## Band gap and effective hole mass of crystals that contain scandium

Below are calculated values of the band gap and effective hole mass for 9 crystals that contain scandium, obtained with PBE in CP2K. We took structures that had already been relaxed with r2SCAN. The mean atomic mass listed in the table is taken from the formula rather than from the calculations.

| crystal | structure | mean atomic mass (u) | band gap (eV) | hole mass (mₑ) |
|---|---|---|---|---|
| LaMgScO4 | I4mm | 38.9 | 2.700 | 2.375 |
| RbScHf2O6 | Amm2 | 58.3 | 3.385 | 1.766 |
| ScAlBi2O6 | P4/mmm | 58.6 | 0.692 | 1.491 |
| ScNbO4 | P-4m2 | 33.6 | 1.825 | 1.295 |
| La2ScTaO7 | Cmmm | 56.0 | 2.748 | 1.268 |
| LuScAl2O6 | I-42m | 37.0 | 3.009 | 1.142 |
| ScAlO3 | C2/c | 24.0 | 3.984 | 0.933 |
| Sc8Al2GaInN12 | P-1 | 31.9 | 0.763 | 0.696 |
| Sc2AlN3 | Immm | 26.5 | 0.464 | 0.392 |

As a rule, though not in every case, the crystals with a larger effective hole mass are also those with a higher mean atomic mass. A counterexample is LaMgScO4, whose effective hole mass (2.375 mₑ) is larger than that of ScAlBi2O6 (1.491 mₑ) but whose mean atomic mass (38.9 u) is lower than the value for ScAlBi2O6 (58.6 u).

Whether every one of these crystals can actually be made is not something these calculations show, and some are known only on paper.